# Maximum zone-centre phonon frequency without LO shift, elastic constant C13, transverse speed of sound and elastic constant C44 of crystals of space group R3m

The rows hold 8 crystals of space group R3m. Their maximum zone-centre phonon frequency without LO shift, elastic constant C13, transverse speed of sound and elastic constant C44 are calculated values, obtained with CHGNet 0.3.0 in the chgnet package. Whether each of these crystals can be made is not shown by such calculations. Some are purely hypothetical.

<table>
<tr><th>crystal</th><th>max. phonon at Γ, no LO shift (cm⁻¹)</th><th>C13 (GPa)</th><th>transverse speed of sound (km/s)</th><th>C44 (GPa)</th></tr>
<tr><td>MgCd2HgO4</td><td>515</td><td>75.4</td><td>1.57</td><td>16.64</td></tr>
<tr><td>MgCd2CuO4</td><td>500</td><td>71.3</td><td>1.87</td><td>13.00</td></tr>
<tr><td>MgCd2CoO4</td><td>495</td><td>67.3</td><td>2.04</td><td>16.76</td></tr>
<tr><td>MgZnCd2O4</td><td>524</td><td>70.4</td><td>2.14</td><td>17.00</td></tr>
<tr><td>LuCrFeO4</td><td>576</td><td>80.0</td><td>2.15</td><td>35.42</td></tr>
<tr><td>NiBiO3</td><td>486</td><td>45.7</td><td>2.20</td><td>37.71</td></tr>
<tr><td>Fe3SbO7</td><td>712</td><td>77.9</td><td>2.27</td><td>33.76</td></tr>
<tr><td>Fe3AsO7</td><td>804</td><td>75.6</td><td>2.65</td><td>35.31</td></tr>
</table>

At the top for maximum zone-centre phonon frequency without LO shift stands Fe3AsO7, with 804 cm⁻¹. At the bottom stands NiBiO3, with 486 cm⁻¹. Crystals with a higher elastic constant C13 tend to have a higher maximum zone-centre phonon frequency without LO shift. LuCrFeO4 and Fe3AsO7 go against this. LuCrFeO4 has the higher elastic constant C13 (80.0 GPa against 75.6 GPa) but the lower maximum zone-centre phonon frequency without LO shift (576 cm⁻¹ against 804 cm⁻¹). MgCd2HgO4 and Fe3AsO7 match in elastic constant C13 (75.4 GPa, 75.6 GPa) but not in maximum zone-centre phonon frequency without LO shift (515 cm⁻¹, 804 cm⁻¹). The mean maximum zone-centre phonon frequency without LO shift is 697 cm⁻¹ for the 3 crystals that contain iron, and 504 cm⁻¹ for the rest.